# Crystals of two elements: density and effective electron mass

For 7 crystals of two elements, the density and effective electron mass were obtained from SCAN calculations carried out with VASP, and the results are collected in the following table.

| crystal | density (g/cm³) | electron mass (mₑ) |
|---|---|---|
| GaN (wurtzite) | 6.10 | 0.18 |
| CaCl2 (rutile) | 2.19 | 0.88 |
| SiO2 (rutile) | 4.28 | 0.44 |
| HfO2 (Pbcn) | 9.75 | 0.98 |
| MgCl2 (rutile) | 2.45 | 0.39 |
| SiO2 (P6_222) | 2.45 | 0.52 |
| ZnS (wurtzite) | 4.18 | 0.20 |

The values of the density and the effective electron mass vary independently of each other in this table, as far as can be seen. Of all the entries, HfO2 shows the highest density (9.75 g/cm³) and CaCl2 the lowest (2.19 g/cm³).